# A table of density, volume per atom, minimum direct gap and formation energy for crystals that contain sulfur

The values in the table are the density, volume per atom, minimum direct gap and formation energy of 15 crystals that contain sulfur, each calculated with r2SCAN+D3(BJ) in VASP.

| crystal | structure | density (g/cm³) | volume per atom (Å³) | minimum direct gap (eV) | formation energy (eV/atom) |
|---|---|---|---|---|---|
| Bi3SbTe4S2 | Cm | 7.02 | 31.30 | 0.56 | -0.2835 |
| Sb4Te4SeS | Cm | 6.11 | 30.13 | 0.56 | -0.1633 |
| SbSI | Pnma | 5.16 | 30.11 | 2.01 | -0.5312 |
| Cd5PbSe3S3 | P3m1 | 5.39 | 28.29 | 1.37 | -0.7010 |
| ZnCd5Se3S3 | P3m1 | 5.17 | 25.72 | 1.19 | -0.7615 |
| K2Hg3Ge2S8 | C2 | 4.66 | 25.70 | 2.32 | -0.7060 |
| Al8Se7S | Pm | 3.40 | 24.46 | 1.53 | -0.8402 |
| MgTiS3 | P4mm | 2.29 | 24.45 | 1.75 | -1.2674 |
| Sn3Se2S4 | Cm | 4.93 | 24.05 | 1.42 | -0.5259 |
| MgCdS2 | P3m1 | 3.53 | 23.65 | 2.53 | -1.2599 |
| Ga2SeS | P-3m1 | 4.53 | 22.96 | 1.81 | -0.7404 |
| Hf3SeS5 | R3 | 6.29 | 22.73 | 1.79 | -1.8396 |
| PtSn3Se2S6 | Cm | 5.50 | 22.68 | 0.94 | -0.5260 |
| WMo3Te2S6 | Imm2 | 6.36 | 20.01 | 0.72 | -0.8211 |
| GeS2 | CdI2 type | 3.86 | 19.62 | 1.53 | -0.3523 |

Where the density was higher, the minimum direct gap was usually smaller. The tendency did not hold for SbSI and Al8Se7S. Although SbSI had the higher density, 5.16 g/cm³ against 3.40 g/cm³, its minimum direct gap was larger (2.01 eV against 1.53 eV). Hf3SeS5 and WMo3Te2S6 had nearly the same density, 6.29 g/cm³ and 6.36 g/cm³, but clearly different minimum direct gaps: 1.79 eV and 0.72 eV.